Calculated effective electron mass, formation energy and band gap of crystals that contain oxygen

The following table covers 7 crystals that contain oxygen. Their effective electron mass, formation energy and band gap are not measured values but results of revPBE calculations that I carried out with SIESTA.

| crystal | electron mass (mₑ) | formation energy (eV/atom) | band gap (eV) |
|---|---|---|---|
| TiCdSi2O7 (C2) | 2.081 | −2.359 | 2.83 |
| LaYAl2O6 (R32) | 1.311 | −3.266 | 4.48 |
| GeSnO4 (I-4) | 0.629 | −1.224 | 2.55 |
| HfCdSi2O7 (C2) | 0.497 | −2.515 | 3.68 |
| KNaTaNbO6 (Pmmm) | 0.408 | −2.496 | 1.71 |
| ZnSiO3 (C2/m) | 0.308 | −1.898 | 2.68 |
| ScAlBi2O6 (P4/mmm) | 0.173 | −1.916 | 0.76 |

The table shows a general trend of larger band gaps in crystals with larger effective electron masses. The tendency does not hold for TiCdSi2O7 and LaYAl2O6. The effective electron mass is 2.081 mₑ for TiCdSi2O7 and 1.311 mₑ for LaYAl2O6, so it is larger for TiCdSi2O7, whereas the band gap of TiCdSi2O7 (2.83 eV) is smaller than that of LaYAl2O6 (4.48 eV). At 4.48 eV, the band gap of LaYAl2O6 is the largest in the set. The smallest band gap belongs to ScAlBi2O6, with 0.76 eV.